The table below lists the maximum atomic spin moment and density of states near the Fermi level of 10 crystals of space group P-6m2, calculated with PW91 in GPAW. The calculations were performed on structures that had been relaxed with PBE beforehand. The mean atomic mass requires no calculation of the kind reported here, since it is fixed by the chemical formula.

| crystal | max. spin moment of an atom (μB) | DOS within 0.2 eV of the Fermi level (states/eV per atom) | mean atomic mass (u) |
|---|---|---|---|
| Mn2BiSb | 3.4 | 0.53 | 110 |
| Mn2CoCuGe2 | 2.8 | 0.71 | 63 |
| Fe2CoPd | 2.7 | 1.26 | 69 |
| Fe2TeSe | 2.7 | 1.35 | 80 |
| MnMoCS | 2.2 | 0.84 | 49 |
| CoNi2Pd | 1.8 | 1.27 | 71 |
| InCo4Ge | 1.3 | 1.73 | 71 |
| BaV2PbSe6 | 1.1 | 0.78 | 92 |
| AlCo4Ge | 1.0 | 1.60 | 56 |
| Ru4SiGe | 0.4 | 1.42 | 84 |

With a maximum atomic spin moment of 3.4 μB, Mn2BiSb stands at the top of the set. Ru4SiGe stands at the bottom, with 0.4 μB. The data suggest an inverse tendency: where the density of states near the Fermi level is higher, the maximum atomic spin moment is usually smaller. Fe2TeSe and BaV2PbSe6 go against this tendency. Fe2TeSe has the higher density of states near the Fermi level of the two (1.35 states/eV per atom against 0.78 states/eV per atom). Yet its maximum atomic spin moment is larger: 2.7 μB against 1.1 μB. The comparison of InCo4Ge with Ru4SiGe gives a further exception. With 1.73 states/eV per atom, the density of states near the Fermi level of InCo4Ge is higher than the 1.42 states/eV per atom of Ru4SiGe, whereas the maximum atomic spin moment of InCo4Ge, at 1.3 μB, is larger than that of Ru4SiGe, at 0.4 μB. Crystals that contain manganese, 3 in number, show a mean maximum atomic spin moment of 2.8 μB, while the others show 1.6 μB.